For 14 vanadium vacancies, the defect formation energy, maximum shift of a host atom and outward shift of the neighbours given below were calculated with PBEsol, using VASP.

| crystal | crystal structure | defect | defect formation energy (eV) | max. shift of a host atom (Å) | mean outward shift of neighbours (Å) |
|---|---|---|---|---|---|
| VZn3 | Cu3Au type | V vacancy, cell of 31 atoms | 1.451 | 0.04 | 0.0 |
| V2AlC | P6_3/mmc | V vacancy, cell of 31 atoms | 3.998 | 0.05 | 0.0 |
| NbVC | P3m1 | V vacancy, cell of 26 atoms | 4.590 | 0.07 | 0.1 |
| Ta2V | I4/mmm | V vacancy, cell of 26 atoms | 2.435 | 0.09 | -0.1 |
| TiNb2VN4 | P-3m1 | V vacancy, cell of 31 atoms | 3.045 | 0.12 | 0.1 |
| TaVC2 | P4/mmm | V vacancy, cell of 31 atoms | 4.329 | 0.12 | 0.0 |
| VCoNiSi3 | R3m | V vacancy, cell of 23 atoms | 2.501 | 0.13 | 0.0 |
| Ta2VC3 | I4/mmm | V vacancy, cell of 29 atoms | 3.820 | 0.17 | 0.0 |
| TaV2 | cubic Laves | V vacancy, cell of 23 atoms | 2.560 | 0.17 | -0.1 |
| NbV3O8 | Cmmm | V vacancy (site 1 of 2), cell of 23 atoms | 4.790 | 0.22 | 0.2 |
| HfTiV2O8 | Cmm2 | V vacancy (site 1 of 2), cell of 23 atoms | 7.088 | 0.31 | 0.2 |
| VSnO4 | Cmmm | V vacancy, cell of 23 atoms | 7.338 | 0.33 | 0.2 |
| LiMgVO4 | Cmcm | V vacancy, cell of 27 atoms | 16.129 | 0.41 | 0.1 |
| YVO4 | I4_1/amd | V vacancy, cell of 35 atoms | 12.236 | 1.75 | -0.5 |

The maximum shift of a host atom and the defect formation energy tend to increase together across the table. The V vacancy in TaV2 departs from this tendency: its maximum shift of a host atom is larger than that of the V vacancy in NbVC (0.17 Å against 0.07 Å), yet its defect formation energy is lower (2.560 eV against 4.590 eV).

Another exception concerns the V vacancy in VCoNiSi3 and the V vacancy in V2AlC. The maximum shift of a host atom of the V vacancy in VCoNiSi3, 0.13 Å, is larger than that of the V vacancy in V2AlC, 0.05 Å, yet the defect formation energy of the V vacancy in VCoNiSi3, 2.501 eV, is lower than that of the V vacancy in V2AlC, 3.998 eV. The 5 crystals that contain oxygen have a mean maximum shift of a host atom of 0.60 Å, the others a mean of 0.11 Å.